For 11 point defects in crystals that contain calcium, we collect here the density of states near the Fermi level, outward shift of the neighbours and defect formation energy as calculated with PBEsol using the unnamed plane-wave code.

| crystal | crystal structure | defect | DOS within 0.4 eV of the Fermi level (states/eV per atom) | mean outward shift of neighbours (Å) | defect formation energy (eV) |
|---|---|---|---|---|---|
| CaHg | Cmmm | Ca-on-Hg antisite, +1% biaxial strain in the (110) plane, cell of 32 atoms | 0.63 | 0.188 | 2.631 |
| SrCaIr3O8 | R3m | Ca-on-Ir antisite, cell of 26 atoms | 0.54 | 0.239 | -4.399 |
| CaMg2 | P6_3/mmc | Mg-on-Ca antisite, cell of 36 atoms | 0.65 | -0.031 | 0.188 |
| Ca3InO | Pm-3m | O vacancy, cell of 34 atoms | 0.61 | 0.123 | 6.324 |
| CaHfAg2Sb4 | P4mm | Sb vacancy (next to 2 Ca, 2 Hf and 6 Sb), cell of 31 atoms | 0.37 | -0.057 | 0.544 |
| Ca2Al3As3 | P4mm | Al vacancy (10-fold site), cell of 31 atoms | 0.30 | 0.053 | 0.662 |
| CaSi2 | R-3m | Si vacancy (site 2 of 2), cell of 23 atoms | 0.27 | 0.066 | 2.388 |
| Ca3As2P | P-62m | As-on-P antisite, cell of 36 atoms | 0.12 | 0.054 | 0.111 |
| SrCaZr2Al8 | R3m | Al-on-Zr antisite (next to 12 Al, 1 Sr and 3 Zr), cell of 36 atoms | 0.48 | 0.014 | 2.000 |
| SrCaCu2P2 | P-3m1 | Ca-on-Cu antisite, cell of 24 atoms | 0.31 | 0.119 | 1.618 |
| CaAl8Au4Si | P4mm | Au-on-Al antisite (site 1 of 4), cell of 28 atoms | 0.29 | 0.077 | -0.225 |

We find no consistent pattern linking the density of states near the Fermi level to the defect formation energy in this table. At one end of the range sits the O vacancy in Ca3InO, with a defect formation energy of 6.324 eV. At the other end is the Ca-on-Ir antisite in SrCaIr3O8, with -4.399 eV.

The defects are neutral, and their energies refer to atoms exchanged with the pure elements.